**Calculated volume per atom and density for crystals of space group I4/mmm that contain potassium**

For this part of the report we calculated the volume per atom and density of 8 crystals of space group I4/mmm that contain potassium using PBE in the unnamed code, and the results are collected in the table. We did not need any calculation for the mean atomic mass, because it comes straight from the formula.

```
crystal  mean atomic mass (u)  volume per atom (Å³)  density (g/cm³)
K                          39                  73.6            0.882
K2Be                       29                  44.3            1.090
K3Sc                       41                  53.1            1.269
K2H                        26                  34.4            1.274
K4SBr2                     50                  43.4            1.904
K2Br                       53                  45.5            1.922
K3LuN2                     53                  42.1            2.103
KCd2                       88                  33.7            4.329
```

Looking at the volume per atom, the two ends are K (73.6 Å³) and KCd2 (33.7 Å³). In general, the volume per atom goes down as the density goes up, although not in every case.

K2Br and K2H depart from this pattern. The density is higher for K2Br (1.922 g/cm³) than for K2H (1.274 g/cm³), yet the volume per atom of K2Br, at 45.5 Å³, is larger than the 34.4 Å³ found for K2H. K2Br takes up more volume per atom than K2H but still has the higher density. The reason is the mean atomic mass: 53 u for K2Br compared with 26 u for K2H. Since density is this mass over the volume per atom, the heavier atoms win out. The density is almost the same for K3Sc (1.269 g/cm³) and K2H (1.274 g/cm³), while the volume per atom differs clearly: 53.1 Å³ against 34.4 Å³. Volumes from PBE tend to be a bit larger than measured ones, which makes the densities a bit too low.